We calculated the electronic permittivity and static permittivity of 6 crystals that contain carbon. The method was PBE, and the program was ABINIT 10.8.3.

```
crystal            electronic relative permittivity  static relative permittivity
MgCO3 (R-3c)                                   2.75                          7.12
BaCSNCl (P2_1/m)                               3.31                          8.09
SnC7 (P-43m)                                   7.45                          8.52
CaCN2 (R-3m)                                   3.36                          8.54
SrC2 (C2/c)                                    3.53                          9.32
SiC (zinc blende)                              6.96                         10.29
```

Of all crystals listed, SiC has the highest static permittivity (10.29). MgCO3 has the lowest static permittivity (7.12). There is a tendency for electronic permittivity and static permittivity to move in the same direction. Crystals with a higher electronic permittivity mostly show a higher static permittivity. The trend does not hold for SnC7 and SrC2. SnC7 has a higher electronic permittivity than SrC2 (7.45 and 3.53). Its static permittivity of 8.52 is still lower than the 9.32 of SrC2.